For 7 crystals that contain lead we calculated the band gap and effective hole mass with LDA in Quantum ESPRESSO, and the table collects the results. The geometry of each crystal comes from an earlier relaxation with PBEsol. The mean atomic mass is just the formula's atomic masses averaged, so it is not an output of the calculations.

```
crystal	structure	band gap (eV)	hole mass (mₑ)	mean atomic mass (u)
BaHf2PbO6	Amm2	3.748	0.77	79.8
CaHf2PbO6	Amm2	3.182	0.61	70.0
HfTiPb2O6	P4mm	2.434	0.52	73.7
WSn3Pb3O12	R3	2.198	2.99	71.2
TiPbBi2O6	R3	2.026	1.08	76.9
BaTi2PbO6	I4mm	1.908	0.86	53.6
Si4GePbN8	Pm	1.488	1.60	36.0
```

The band gap spans from 1.488 eV for Si4GePbN8 up to 3.748 eV for BaHf2PbO6. The band gap and the mean atomic mass mostly go up together here. Where the band gap is larger, the mean atomic mass is usually higher too. Not every pair fits. For CaHf2PbO6 the band gap is 3.182 eV and for TiPbBi2O6 it is 2.026 eV, so CaHf2PbO6 is ahead there. Its mean atomic mass, however, is lower: 70.0 u for CaHf2PbO6, 76.9 u for TiPbBi2O6. A quick split helps here: the 3 crystals that contain hafnium come to 3.121 eV in mean band gap, the others to 1.905 eV.